The entropy at 298 K and elastic constant C11 of crystals with the Heusler structure that contain palladium, calculated

The table gives entropy at 298 K and elastic constant C11 for 12 crystals with the Heusler structure that contain palladium, calculated with PET-OMAD-S in UPET. Mean atomic mass is taken from the formula rather than calculated.

| crystal | entropy at 298 K (J/(K·mol of atoms)) | C11 (GPa) | mean atomic mass (u) |
|---|---|---|---|
| HfInPd2 | 43.46 | 172.51 | 126.5 |
| ScAlPd2 | 35.48 | 162.38 | 71.2 |
| LuPd2Sn | 46.62 | 142.81 | 126.6 |
| ScInPd2 | 39.37 | 147.67 | 93.2 |
| LiAl2Pd | 25.02 | 123.43 | 41.8 |
| LiIn2Pd | 37.94 | 88.80 | 85.8 |
| ScGaPd2 | 39.10 | 150.34 | 81.9 |
| LuInPd2 | 45.26 | 136.45 | 125.7 |
| LiPd2Sn | 35.24 | 116.24 | 84.6 |
| HfAlPd2 | 40.85 | 186.01 | 104.6 |
| TiAlPd2 | 36.79 | 180.86 | 71.9 |
| LiHfPd2 | 36.46 | 133.12 | 99.6 |

The tendency is for the entropy at 298 K to be higher in crystals whose mean atomic mass is higher. One exception: LiHfPd2 has a higher mean atomic mass than ScGaPd2, 99.6 u against 81.9 u, but a lower entropy at 298 K, 36.46 J/(K·mol of atoms) against 39.10 J/(K·mol of atoms). Taking the 4 crystals that contain lithium, the entropy at 298 K averages 33.66 J/(K·mol of atoms), against 40.87 J/(K·mol of atoms) for the remainder.